We calculated the effective hole mass and band gap of 6 crystals of three elements. The method was TPSS. The calculations ran in VASP. The atomic positions and cells had already been relaxed with PBE. Note the difference between the columns. The mean atomic mass follows from the formula, not from the calculations.

```
crystal            hole mass (mₑ)  band gap (eV)  mean atomic mass (u)
Si5SnC6 (Cm)                0.688          1.880                  27.6
ScAlN2 (R-3m)               0.472          0.804                  25.0
La4Hf3O12 (R-3)             1.173          4.429                  67.5
CdPb2As2 (Cmc2_1)           0.266          0.440                 135.3
Si5SnC6 (P3m1)              0.599          0.689                  27.6
SiGe5N8 (R-3m)              0.756          2.156                  35.9
```

La4Hf3O12 has the largest effective hole mass, with 1.173 mₑ. CdPb2As2 has the smallest, with 0.266 mₑ. The effective hole mass and the band gap tend to rise together. There may be exceptions. Compare Si5SnC6 (P3m1) with ScAlN2. Si5SnC6 (P3m1) has an effective hole mass of 0.599 mₑ, ScAlN2 one of 0.472 mₑ. Still, Si5SnC6 (P3m1) has a smaller band gap, with 0.689 eV against 0.804 eV.